Values of Poisson's ratio, elastic constant C33 and elastic constant C11 in crystals that contain indium

Below are calculated Poisson's ratio, elastic constant C33 and elastic constant C11 for 16 crystals that contain indium. The values come from r2SCAN calculations run in the unnamed code.

| crystal | structure | Poisson's ratio | C33 (GPa) | C11 (GPa) |
|---|---|---|---|---|
| CaInAsSe | R3m | 0.4254 | 77.1 | 66.2 |
| InAg2Au | P-3m1 | 0.4230 | 143.3 | 97.3 |
| InAgS2 | R-3m | 0.3784 | 105.6 | 129.6 |
| In2S3 | R-3c | 0.3506 | 121.2 | 131.7 |
| GaInAg2Te4 | I-4 | 0.3390 | 55.7 | 57.4 |
| AlInO3 | R-3c | 0.3287 | 324.1 | 347.0 |
| In2CuSbSe2 | I-4m2 | 0.3223 | 65.5 | 91.3 |
| AlIn5N6 | P31m | 0.3094 | 257.0 | 245.8 |
| InCuTe2 | I-42d | 0.3060 | 66.9 | 67.5 |
| AlInO3 | R32 | 0.3028 | 318.0 | 376.0 |
| GaIn5SbP5 | P3m1 | 0.2895 | 132.4 | 105.9 |
| GaIn3As2P2 | R3m | 0.2753 | 130.4 | 117.7 |
| InAlSb2 | I-42d | 0.2672 | 74.6 | 74.5 |
| Ga2InN3 | P-3m1 | 0.2580 | 477.8 | 413.0 |
| Y3Sc2InP6 | P3m1 | 0.2566 | 162.3 | 169.6 |
| YSc2InN4 | I4/mmm | 0.2300 | 339.3 | 337.6 |

Crystals with a higher elastic constant C11 tend to have a higher elastic constant C33 as well. Compare InAgS2 and InAg2Au: elastic constant C11 129.6 GPa and 97.3 GPa, elastic constant C33 105.6 GPa and 143.3 GPa. Despite the higher elastic constant C11, InAgS2 has the lower elastic constant C33.